Calculated lattice parameter b and lattice parameter a of crystals of space group Ibam that contain ruthenium

Values of lattice parameter b and lattice parameter a for 6 crystals of space group Ibam that contain ruthenium are given below. They were calculated with VASP 6.6.1 at the PBE+U level. Calculations of this kind do not show whether all of these crystals can be made. Some exist only on paper.

```
crystal	b (Å)	a (Å)
Eu2Ru3Si3Ge2	12.354	10.04
Eu2Mn2RuGe5	12.561	10.05
Eu2Ga5Ru3	12.951	10.03
Gd2Ru3Si5	12.160	9.69
Gd2Ru3Ge5	12.528	9.93
Eu2Cu2RuP4	11.856	9.41
```

Eu2Mn2RuGe5 and Eu2Cu2RuP4 mark the two ends of the lattice parameter a range. The value is 10.05 Å for Eu2Mn2RuGe5 and 9.41 Å for Eu2Cu2RuP4. In most cases, the crystal with the larger lattice parameter a also has the larger lattice parameter b.

The tendency does not hold for Eu2Ru3Si3Ge2 and Eu2Ga5Ru3. Here Eu2Ru3Si3Ge2 has the larger lattice parameter a, 10.04 Å against 10.03 Å, but a smaller lattice parameter b, 12.354 Å against 12.951 Å. The 3 crystals that contain germanium have a mean lattice parameter a of 10.01 Å. The others have a mean of 9.71 Å.